Computed band gap on the k-point mesh and net spin moment per atom for a set of crystals of space group P-3m1

Using VASP, we computed the band gap on the k-point mesh and net spin moment per atom of 11 crystals of space group P-3m1 at the r2SCAN level. The results are listed in the table. The structures entering the calculations were taken from an earlier relaxation with PBE+U. Zero stands for any gap under 0.1 eV. Unlike the other columns, the mean atomic mass does not result from the calculations and is obtained from the formula alone. Not every crystal treated here is necessarily one that can be made, since calculations of this kind do not show this, and some exist only on paper.

```
crystal      mean atomic mass (u)  gap on the k-point mesh (eV)  net moment per atom (μB)
K2V2Sb2O7                   41.20                          1.13                     0.000
Sr3Ta2NiO9                  55.16                          3.10                     0.133
NaFeS2O8                    22.58                          1.47                     0.000
Cs3VMn2O8                   49.11                          0.23                     0.428
ScV2Tl3O8                   63.43                          2.59                     0.000
Ba5Mn5O14                   49.39                          0.44                     0.709
V2ZnPb3O9                   62.19                          1.72                     0.000
K4V5O12                     28.72                          0.16                     0.238
TiMn2Ag6F18                 42.48                          1.04                     0.222
Ba5V5O14                    48.56                          0.43                     0.208
Ca3TiMn2O9                  28.13                          1.76                     0.000
```

For the majority of entries, a crystal whose net spin moment per atom is larger than that of another has a smaller band gap on the k-point mesh. Comparing Sr3Ta2NiO9 and K2V2Sb2O7 shows a deviation from this behaviour, since Sr3Ta2NiO9 combines a larger net spin moment per atom (0.133 μB against 0.000 μB) with a band gap on the k-point mesh that is larger (3.10 eV against 1.13 eV). Another deviation is found when Ba5Mn5O14 is compared with K4V5O12. The larger net spin moment per atom belongs to Ba5Mn5O14 (0.709 μB, compared with 0.238 μB for K4V5O12), but the band gap on the k-point mesh of Ba5Mn5O14, 0.44 eV, is larger than that of K4V5O12, 0.16 eV.